The table below lists the density of states near the Fermi level and work function of 6 films that contain rhodium, calculated with HSE06 in the unnamed code. Structural relaxation had been carried out beforehand with r2SCAN, and the resulting structures were used without further change.

```
crystal	crystal structure	film	DOS within 0.2 eV of the Fermi level (states/eV per atom)	work function (eV)
LaRhSi(001)	P2_13	6.3 Å	0.41	3.3
Pt5Rh(110)	P4/mmm	5.8 Å	0.96	5.7
VRh8(110)	I4/mmm	11.3 Å	0.90	4.8
MnRhSb(110)	half-Heusler	8.5 Å	0.43	4.4
NbRh(101)	P4/mmm	9.1 Å	0.65	4.5
TaAl5Rh4(110)	P4/mmm	8.3 Å	0.39	4.6
```

Crystals with a higher density of states near the Fermi level tend to have a larger work function as well, although the relation is not strict. The tendency does not hold for MnRhSb(110) and TaAl5Rh4(110). The density of states near the Fermi level is 0.43 states/eV per atom for MnRhSb(110) and 0.39 states/eV per atom for TaAl5Rh4(110), but the work function of MnRhSb(110), 4.4 eV, is smaller than the 4.6 eV of TaAl5Rh4(110). The highest density of states near the Fermi level in the table belongs to Pt5Rh(110), at 0.96 states/eV per atom, while the lowest is that of TaAl5Rh4(110), at 0.39 states/eV per atom.